### Crystals of space group P-4m2: elastic constant C33, minimum optical phonon frequency and shear modulus

Below are the elastic constant C33, minimum optical phonon frequency and shear modulus of 19 crystals of space group P-4m2. They come from SevenNet-l3i5 calculations in SevenNet.

| crystal | C33 (GPa) | min. optical phonon at Γ (cm⁻¹) | shear modulus (GPa) |
|---|---|---|---|
| CoNi3PdPt3 | 295.4 | 91 | 79 |
| TiAlN2 | 282.7 | 249 | 68 |
| MnCoNi3Pd3 | 238.8 | 93 | 66 |
| MnFe3CoNi3 | 148.5 | 69 | 63 |
| NbVCo3Cu3 | 251.1 | 72 | 55 |
| Nb4Ni3P8 | 281.2 | 55 | 52 |
| Si14GeSn | 128.3 | 95 | 43 |
| NbSiC2 | 235.8 | 206 | 42 |
| Gd2O3 | 186.2 | 79 | 42 |
| Gd2MnFeSi2 | 105.9 | 98 | 42 |
| Zn2SeS | 86.1 | 78 | 26 |
| TiAlP2 | 120.8 | 115 | 25 |
| AlInSbP | 73.6 | 51 | 24 |
| Sc2MnFeSi2 | 160.6 | 110 | 22 |
| AlGaIn2Sb4 | 49.1 | 34 | 15 |
| Ge3Pb | 73.4 | 51 | 14 |
| TiAlAs2 | 99.7 | 61 | 13 |
| Mn2AgPdAs2 | 113.4 | 35 | 12 |
| Sc3AgAs2Se2 | 50.0 | 26 | 8 |

A trend links the two properties. When the shear modulus is higher, the elastic constant C33 is usually higher as well. Gd2MnFeSi2 and Sc2MnFeSi2 go against this trend. The shear modulus of Gd2MnFeSi2 is higher (42 GPa against 22 GPa). Yet its elastic constant C33 is lower: 105.9 GPa against 160.6 GPa. The highest shear modulus in the table belongs to CoNi3PdPt3 (79 GPa). The lowest shear modulus belongs to Sc3AgAs2Se2 (8 GPa).